This brief records the minimum optical phonon frequency, lattice parameter c and c-axis Drude plasma energy calculated for 8 crystals of space group P6/mmm. All values came from PBEsol calculations run in GPAW 26.7.0.

\begin{tabular}{lrrr}
\hline
crystal & min. optical phonon at Γ (cm⁻¹) & c (Å) & c-axis Drude plasma energy (eV) \\
\hline
Ti & 139.0 & 2.80 & 3.309 \\
Na2Tl & -43.3 & 3.19 & 8.089 \\
TiB2 & 525.7 & 3.19 & 3.410 \\
TaB2 & 413.9 & 3.29 & 9.348 \\
HfB2 & 451.0 & 3.46 & 4.590 \\
ScB2 & 429.5 & 3.48 & 5.416 \\
LuB2 & 363.7 & 3.65 & 5.687 \\
LaCu2 & 120.6 & 3.75 & 4.285 \\
\hline
\end{tabular}

The c-axis Drude plasma energy was highest for TaB2, with 9.348 eV, and lowest for Ti, with 3.309 eV. Sorting by the lattice parameter c did not bring the c-axis Drude plasma energy into any clear order here.

Negative entries in the phonon table stood for imaginary frequencies, which indicated that the structure was not stable in this form.